### Density and mean nearest-neighbour distance of crystals that contain arsenic

Below are density and mean nearest-neighbour distance of 10 crystals that contain arsenic. None of the values is measured. They were computed in SevenNet 0.13.0 with SevenNet-0. Mean atomic mass comes from the chemical formula, not from the calculations.

| crystal | density (g/cm³) | mean atomic mass (u) | mean nearest-neighbour distance (Å) |
|---|---|---|---|
| GaSb2As3 (P3m1) | 4.9 | 89.7 | 2.6134 |
| NiSiAs (half-Heusler) | 6.0 | 53.9 | 2.4366 |
| SrFe2As2 (I4/mmm) | 6.3 | 69.8 | 2.5135 |
| Ga4As3N (I-42m) | 5.2 | 64.7 | 2.2451 |
| FeAs4 (C2/c) | 6.4 | 71.1 | 2.3085 |
| AlGa4As4P (R3m) | 4.6 | 63.7 | 2.4504 |
| Tl2SnAs2S6 (P-3) | 4.9 | 79.1 | 2.4900 |
| La2Pd4AsP3 (Amm2) | 7.9 | 87.1 | 2.5520 |
| In5Sb2As2P (R3m) | 5.2 | 99.8 | 2.6995 |
| In2BiAs (P-4m2) | 6.1 | 128.4 | 2.7787 |

The mean nearest-neighbour distance and the mean atomic mass tend to rise together. Crystals with a larger mean nearest-neighbour distance mostly have a higher mean atomic mass. NiSiAs and Ga4As3N form an exception. NiSiAs has a larger mean nearest-neighbour distance (2.4366 Å against 2.2451 Å). Its mean atomic mass is lower all the same (53.9 u against 64.7 u). One more case is AlGa4As4P against FeAs4. For mean nearest-neighbour distance, AlGa4As4P has 2.4504 Å and FeAs4 has 2.3085 Å. For mean atomic mass, AlGa4As4P has 63.7 u and FeAs4 has 71.1 u. AlGa4As4P thus combines the larger mean nearest-neighbour distance with the lower mean atomic mass.